The table below lists the Poisson's ratio, minimum optical phonon frequency and formation energy of 8 crystals of space group Cmcm, which we calculate with PBEsol in VASP 6.6.1.

\begin{tabular}{lrrr}
\hline
crystal & Poisson's ratio & min. optical phonon at Γ (cm⁻¹) & formation energy (eV/atom) \\
\hline
MgMoO4 & 0.229 & 108.95 & -2.371 \\
AlSb & 0.277 & 64.93 & 0.007 \\
MgZnHF3 & 0.307 & 84.65 & -2.182 \\
BaPd & 0.315 & 64.32 & -0.511 \\
MgHf2O5 & 0.318 & 66.37 & -3.427 \\
BaSO4 & 0.343 & 30.53 & -2.359 \\
Ag2S & 0.369 & 28.05 & -0.037 \\
Al2Ni & 0.388 & 115.30 & -0.354 \\
\hline
\end{tabular}

The minimum optical phonon frequency does not follow the Poisson's ratio in any clear way here. The table places Al2Ni at one end of the Poisson's ratio range, with 0.388, and MgMoO4 at the other, with 0.229. The 3 crystals that contain magnesium have a mean Poisson's ratio of 0.285, the others one of 0.338.